**Table of mean nearest-neighbour distance and density for crystals that contain oxygen**

For 12 crystals that contain oxygen, the mean nearest-neighbour distance and density were calculated with SevenNet-l3i5+D3(BJ). The calculations were run in SevenNet 0.13.0, and the results are collected in the table. No calculation is needed for the mean atomic mass, which is given by the formula.

| crystal | mean nearest-neighbour distance (Å) | mean atomic mass (u) | density (g/cm³) |
|---|---|---|---|
| PbZrO3 (P4mm) | 2.15 | 69 | 7.73 |
| YScO3 (Pnma) | 2.12 | 36 | 4.90 |
| HfO2 (P4_2/nmc) | 2.06 | 70 | 10.57 |
| Lu2YAlO6 (R32) | 1.98 | 56 | 7.07 |
| MgZnO2 (P-4m2) | 1.98 | 30 | 4.20 |
| SnO2 (P3_121) | 1.97 | 50 | 5.14 |
| SnO2 (I-42d) | 1.97 | 50 | 3.77 |
| Li2Mn3NiO8 (R-3m) | 1.94 | 26 | 4.31 |
| Al2O3 (Ia-3) | 1.87 | 20 | 3.81 |
| SnSiO4 (R-3m) | 1.74 | 35 | 2.63 |
| HfSi3O8 (C2) | 1.65 | 33 | 3.13 |
| Si3GeO8 (C2) | 1.64 | 24 | 2.80 |

- Crystals with a larger mean nearest-neighbour distance tend to have a higher density as well.
- This does not hold for every pair. YScO3 has a larger mean nearest-neighbour distance than Lu2YAlO6 (2.12 Å against 1.98 Å), but a lower density (4.90 g/cm³ against 7.07 g/cm³).
- Lu2YAlO6 and SnO2 (I-42d) have nearly the same mean nearest-neighbour distance (1.98 Å and 1.97 Å) but clearly different density values (7.07 g/cm³ and 3.77 g/cm³).